### Crystals that contain titanium: minimum direct gap and volume per atom

Listed are 8 crystals that contain titanium and their minimum direct gap and volume per atom. The calculations used PBE and were carried out in VASP.

| crystal | structure | minimum direct gap (eV) | volume per atom (Å³) |
|---|---|---|---|
| Ca2ZrTiO6 | I4/m | 2.87 | 12.440 |
| SrCaZrTiO6 | P4/n | 2.77 | 12.826 |
| TiGeO3 | Amm2 | 2.36 | 12.648 |
| HfTi2Pb3O9 | P-3m1 | 2.26 | 13.210 |
| LiLaTi2O6 | I-42m | 2.08 | 11.505 |
| Ba2SrTi3O9 | P-3m1 | 1.95 | 12.833 |
| ZrTi2GeO8 | I-4m2 | 1.71 | 12.050 |
| TiCO4 | Pmn2_1 | 0.72 | 13.644 |

The volume per atom ranges from 11.505 Å³ for LiLaTi2O6 to 13.644 Å³ for TiCO4. No clear trend links the volumes per atom to the minimum direct gaps in these data.

PBE typically overestimates volumes slightly. As a result, the densities are slightly lower than measured. Such calculations leave open whether every one of these crystals can be made. Some of them exist only on paper.